The table covers 17 lithium interstitials. Its columns give the maximum shift of a host atom, maximum gap near the Fermi level and defect formation energy, computed with PBE in Quantum ESPRESSO 7.5.

```
crystal    crystal structure                                                                       defect  max. shift of a host atom (Å)  max. gap near the Fermi level (eV)  defect formation energy (eV)
SrSnO3      cubic perovskite                                            Li interstitial, cell of 41 atoms                          0.381                                 1.0                         0.435
ZrSO                  P4/nmm                                            Li interstitial, cell of 25 atoms                          0.102                                 1.0                         1.585
KNbO3                   Amm2                                            Li interstitial, cell of 31 atoms                          0.355                                 1.9                        -0.272
GaInCu2O4              P-3m1                                            Li interstitial, cell of 33 atoms                          0.294                                 0.2                        -0.110
ZnO                      R3m     Li interstitial, +1% biaxial strain in the (111) plane, cell of 33 atoms                          0.150                                 0.6                        -0.547
GaInP2                   R3m                                            Li interstitial, cell of 29 atoms                          0.075                                 0.6                         0.146
AlN                 P6_3/mmc                                            Li interstitial, cell of 33 atoms                          0.120                                 3.2                         4.240
Sc4InN5                 C2/m                                            Li interstitial, cell of 31 atoms                          0.287                                 0.8                         2.404
BaF2                fluorite                                            Li interstitial, cell of 25 atoms                          0.716                                 6.0                         2.345
Si3Ge3N8                R-3m                                            Li interstitial, cell of 29 atoms                          0.260                                 1.5                         2.663
ZrHfO4                    Pc                                            Li interstitial, cell of 25 atoms                          0.190                                 3.7                         1.150
NaCrSe2                 R-3m                                            Li interstitial, cell of 29 atoms                          0.388                                 0.7                         0.139
LiNbO3                   R3c                                            Li interstitial, cell of 41 atoms                          0.436                                 3.0                        -0.491
C                    diamond                                            Li interstitial, cell of 33 atoms                          0.091                                 4.0                         8.325
Si3N4                 P6_3/m                                            Li interstitial, cell of 29 atoms                          0.066                                 4.3                         2.220
MgZnO2                  R-3m  Li interstitial, −1.6% biaxial strain in the (0001) plane, cell of 29 atoms                          0.340                                 2.5                         2.870
LiO                 P6_3/mmc                                            Li interstitial, cell of 33 atoms                          0.981                                 1.2                         2.278
```

Of all the crystals here, the Li interstitial in LiO has the largest maximum shift of a host atom: 0.981 Å. At the other end sits the Li interstitial in Si3N4, with 0.066 Å. There is no clear link between maximum shift of a host atom and defect formation energy in this table.